Crystals that contain zinc, calculated Young's modulus and Debye temperature

Young's modulus and Debye temperature were calculated for 11 crystals that contain zinc with PET-OMat-S in UPET 0.3.1 and are collected below.

| crystal | Young's modulus (GPa) | elastic Debye temperature (K) |
|---|---|---|
| ZnCdNi4O8 (I-4) | 125.81 | 425.2 |
| La2Zn6Sn3 (P-62m) | 74.79 | 241.0 |
| MgZn2CdS4 (Amm2) | 65.61 | 307.8 |
| La2ZnAg (P4/mmm) | 55.09 | 194.2 |
| YZnCu (Imm2) | 53.67 | 220.8 |
| Zn7Hg2Te6S3 (Cm) | 53.23 | 207.8 |
| ZnTe (zinc blende) | 48.59 | 199.6 |
| MgZnCd2Se4 (P1) | 48.17 | 215.9 |
| Zn2Cd2Te3Se (Pmm2) | 46.79 | 191.8 |
| Zn2CdHgTe4 (Cm) | 42.31 | 170.2 |
| MgZnCd2Te3Se (Pm) | 40.55 | 183.6 |

Range of Young's modulus: from 40.55 GPa for MgZnCd2Te3Se to 125.81 GPa for ZnCdNi4O8. In most rows a higher Young's modulus goes with a higher Debye temperature. La2ZnAg and MgZnCd2Se4 go against the trend. Young's modulus: 55.09 GPa and 48.17 GPa. Debye temperature: 194.2 K and 215.9 K, so the Debye temperature of La2ZnAg is lower. Mean Young's modulus: 46.29 GPa for the 5 crystals that contain tellurium, 70.52 GPa for the others. Whether every crystal listed here can be synthesized is not settled by calculations of this kind, and some are known only on paper.